Here we look at 12 crystals that contain tin. Their density of states at the Fermi level, elastic constant C11 and elastic constant C12 were calculated with PBE, using the unnamed code, and are given in the table.

```
crystal     structure  DOS at the Fermi level (states/eV per atom)  C11 (GPa)  C12 (GPa)
AlNi6Sn2        P-62m                                         0.62     217.64      125.3
Ni6Sn2P         P-62m                                         0.26     213.72      121.4
BaSnSO2        P4/mmm                                         0.14     183.69       84.7
Ni6Sn2C         P-62m                                         0.34     179.48      147.3
Ni2AuSn       Heusler                                         0.55     155.57      143.4
Ni2PdSn       Heusler                                         0.62     152.30      161.5
Ni2CuSn       Heusler                                         0.57     147.00      149.9
Ni2AgSn       Heusler                                         0.58     144.58      129.4
BaSnTeO2       P4/mmm                                         0.35     117.44       78.5
ZnNiSn2         P-3m1                                         0.42     115.85       57.7
GeSn      zinc blende                                         0.05      73.14       31.5
GeSn             R-3m                                         0.18      68.05       29.1
```

- In Ni2CuSn 0.57 states/eV per atom, Ni2AgSn 0.58 states/eV per atom, Ni2AuSn 0.55 states/eV per atom, only one element is replaced, each time by the one below it in the same group, yet the density of states at the Fermi level shows no steady trend.
- Crystals with a higher density of states at the Fermi level mostly also have a higher elastic constant C12.
- One case that goes against this is AlNi6Sn2 compared with Ni6Sn2C. With a density of states at the Fermi level of 0.62 states/eV per atom against 0.34 states/eV per atom, AlNi6Sn2 has the higher density of states at the Fermi level, but its elastic constant C12 of 125.3 GPa is lower than the 147.3 GPa of Ni6Sn2C.